Listed here are 10 films with (001) faces together with their density of states near the Fermi level and work function. The values were computed with vdW-DF-cx in SIESTA. Structural relaxation had been carried out earlier with PBEsol, not with the method of these calculations.

```
crystal,crystal structure,film,DOS within 0.2 eV of the Fermi level (states/eV per atom),work function (eV)
Ni2Pt(001),P2/m,12.5 Å,1.68,5.4
NiPd3(001),C2/c,8.8 Å,1.72,5.2
Ni5Pd(001),P2/m,18.3 Å,1.72,5.1
Pd3Ir2(001),Immm,13.6 Å,1.47,4.9
FeCo2(001),Cmcm,6.1 Å,1.20,4.8
Co(001),fcc,8.7 Å,1.21,4.5
ScP(001),rock salt,15.8 Å,0.13,4.4
AlCo(001),P2_13,9.1 Å,1.15,4.4
Ta2NbGe6(001),C222,20.3 Å,0.56,4.3
Al4Ni3(001),C2/m,13.5 Å,0.52,4.2
```

A larger work function mostly goes together with a higher density of states near the Fermi level in this table. Ni2Pt(001) and Ni5Pd(001) do not follow the tendency. The work function is 5.4 eV for Ni2Pt(001) and 5.1 eV for Ni5Pd(001), so larger for Ni2Pt(001), while the density of states near the Fermi level of Ni2Pt(001) (1.68 states/eV per atom) is lower than that of Ni5Pd(001) (1.72 states/eV per atom). Among these crystals the work function is largest for Ni2Pt(001) (5.4 eV) and smallest for Al4Ni3(001) (4.2 eV).